Summary of formation energy and mean nearest-neighbour distance across crystals of three elements

Entries: 9 crystals of three elements. Columns: formation energy and mean nearest-neighbour distance, as calculated with TPSS in VASP. Unlike the other columns, the mean atomic mass needs no calculation: the formula fixes it.

\begin{tabular}{lrrr}
\hline
crystal & formation energy (eV/atom) & mean nearest-neighbour distance (Å) & mean atomic mass (u) \\
\hline
KSbS2 (R-3m) & -0.717 & 2.90 & 56.2 \\
Mg6SiGe2 (Immm) & -0.252 & 2.76 & 35.5 \\
SiGeSn2 (P-4m2) & 0.096 & 2.64 & 84.5 \\
SiPbAs2 (I-42d) & 0.020 & 2.54 & 96.3 \\
YScN2 (R-3m) & -1.878 & 2.33 & 40.5 \\
KMgF3 (cubic perovskite) & -3.293 & 2.18 & 24.1 \\
ScIn3O6 (Cm) & -2.043 & 2.09 & 48.5 \\
HfZnO3 (R3c) & -2.683 & 2.02 & 58.4 \\
Al4CO4 (Cmc2\_1) & -2.382 & 1.81 & 20.4 \\
\hline
\end{tabular}

Of all entries, KSbS2 has the largest mean nearest-neighbour distance at 2.90 Å, while Al4CO4 has the smallest at 1.81 Å. As a rule, though not without exceptions, a crystal with a higher formation energy also has a larger mean nearest-neighbour distance. SiGeSn2 and KSbS2 run against this: SiGeSn2 has the higher formation energy (0.096 eV/atom against -0.717 eV/atom), yet its mean nearest-neighbour distance is smaller, 2.64 Å against 2.90 Å.